**Table of maximum atomic spin moment and maximum gap near the Fermi level: point defects in crystals that contain silicon**

For this table we calculated the maximum atomic spin moment and maximum gap near the Fermi level of 11 point defects in crystals that contain silicon, using r2SCAN as implemented in the unnamed code. Before these calculations, the crystal structures had been relaxed with PBEsol.

| crystal | crystal structure | defect | max. spin moment of an atom (μB) | max. gap near the Fermi level (eV) |
|---|---|---|---|---|
| SiO2 | rutile | 6.25% N, +1% biaxial strain in the (001) plane | 0.592 | 4.358 |
| SiGe5N8 | Pm | Ge vacancy (site 4 of 5), cell of 27 atoms | 0.871 | 1.413 |
| TiSiN2O | Cc | N vacancy (next to 2 Si and 1 Ti), cell of 29 atoms | 0.292 | 1.692 |
| SiGeO4 | C2 | Al-doped, cell of 36 atoms | 0.216 | 4.367 |
| Si2CO6 | C2 | 12.5% Sb | 0.180 | 3.710 |
| HfSiO4 | I4_1/a | H interstitial, cell of 25 atoms | 0.155 | 5.214 |
| SiGe3O8 | C2 | B-doped, cell of 48 atoms | 0.236 | 3.823 |
| Mg2HfSiO6 | R3 | Mg-on-Si antisite, cell of 40 atoms | 0.167 | 5.539 |
| Si3CO8 | C2 | In-doped, cell of 48 atoms | 0.191 | 5.151 |
| Hf2SiGeO8 | I-4m2 | Hf vacancy (site 2 of 2), cell of 47 atoms | 0.363 | 5.004 |
| ZnSiO3 | Cm | Si vacancy (4-fold site), cell of 29 atoms | 0.611 | 2.778 |

Looking at maximum atomic spin moment and maximum gap near the Fermi level side by side, most crystals with a larger maximum atomic spin moment show a smaller maximum gap near the Fermi level. The trend does not hold for the Hf vacancy in Hf2SiGeO8 and Si2CO6 with 12.5% Sb. The Hf vacancy in Hf2SiGeO8 has a larger maximum atomic spin moment than Si2CO6 with 12.5% Sb (0.363 μB and 0.180 μB). Its maximum gap near the Fermi level of 5.004 eV is still larger than the 3.710 eV of Si2CO6 with 12.5% Sb.